# Calculated minimum direct gap, effective electron mass and electron affinity for sheets that contain germanium

The table below lists the calculated minimum direct gap, effective electron mass and electron affinity of 6 sheets that contain germanium. All values were obtained with r2SCAN+D3(BJ) in VASP.

```
crystal           form  minimum direct gap (eV)  electron mass (mₑ)  electron affinity (eV)
Ge3Sb2O9  single layer                    4.715               5.469                   1.954
GeAsSe        2 layers                    2.142               0.704                   3.792
Ge2CO2        3 layers                    2.062               0.307                   5.686
GeSn3S8   single layer                    1.583               0.392                   5.405
GeP           2 layers                    1.510               0.291                   4.052
TiGeTe6       2 layers                    0.517               0.128                   4.383
```

Crystals with a larger effective electron mass tend, on the whole, to have a larger minimum direct gap as well. The trend fails for GeSn3S8 against Ge2CO2: GeSn3S8 leads in effective electron mass (0.392 mₑ against 0.307 mₑ), but its minimum direct gap is smaller (1.583 eV against 2.062 eV). The largest effective electron mass in the table belongs to Ge3Sb2O9 (5.469 mₑ), the smallest to TiGeTe6 (0.128 mₑ).